Here we give the maximum gap near the Fermi level, distance to the site's neighbours and change in volume per atom for 15 gallium-doped crystals that contain oxygen. These are calculated values, obtained with PBEsol in VASP.

| crystal | crystal structure | defect | max. gap near the Fermi level (eV) | mean distance to neighbours (Å) | change in volume (%) |
|---|---|---|---|---|---|
| ZnAg2O4 | I4_1/amd | Ga-doped, cell of 28 atoms | 0.29 | 1.868 | 0.12 |
| TiO2 | I4_1/amd | Ga-doped, cell of 30 atoms | 2.27 | 1.970 | 0.11 |
| ZnCdSnO4 | Imma | Ga-doped, cell of 28 atoms | 0.73 | 2.053 | -2.22 |
| ZrSiO4 | F-43m | Ga-doped, cell of 24 atoms | 4.87 | 1.815 | 4.11 |
| Zn2SiSnO6 | P2_1/c | Ga-doped, cell of 40 atoms | 2.01 | 1.958 | 2.15 |
| ZnSnO3 | R-3 | Ga-doped, cell of 40 atoms | 1.19 | 2.060 | 0.46 |
| ZnCO3 | R-3c | Ga-doped, cell of 40 atoms | 2.77 | 2.149 | 1.23 |
| MgZnGe2O6 | R3 | Ga-doped, cell of 40 atoms | 2.97 | 1.982 | 0.26 |
| Pb3O4 | P4_2/mbc | Ga-doped, cell of 28 atoms | 1.19 | 2.034 | -4.57 |
| AlCuO2 | P6_3/mmc | Ga-doped, −1% biaxial strain in the (0001) plane, cell of 32 atoms | 1.85 | 1.953 | 0.37 |
| HfSiO4 | F-43m | Ga-doped, cell of 24 atoms | 4.74 | 1.811 | 4.07 |
| TiSi2GeO8 | Pm | Ga-doped, cell of 48 atoms | 1.49 | 1.944 | 0.56 |
| In2O3 | Ia-3 | Ga-doped, cell of 40 atoms | 1.04 | 2.040 | -1.60 |
| CaMgC2O6 | R-3 | Ga-doped, cell of 40 atoms | 4.62 | 1.758 | 2.81 |
| ZnSiO3 | R32 | Ga-doped, cell of 40 atoms | 3.07 | 1.990 | 1.50 |

On the whole, the larger the change in volume per atom, the larger the maximum gap near the Fermi level. The rule does not hold for every pair. Although Ga-doped ZnSnO3 has the larger change in volume per atom (0.46 %, compared with 0.11 % for Ga-doped TiO2), its maximum gap near the Fermi level of 1.19 eV is smaller than the 2.27 eV of Ga-doped TiO2. Of all the crystals in the table, Ga-doped ZrSiO4 has the largest change in volume per atom (4.11 %) and Ga-doped Pb3O4 has the smallest change in volume per atom (-4.57 %).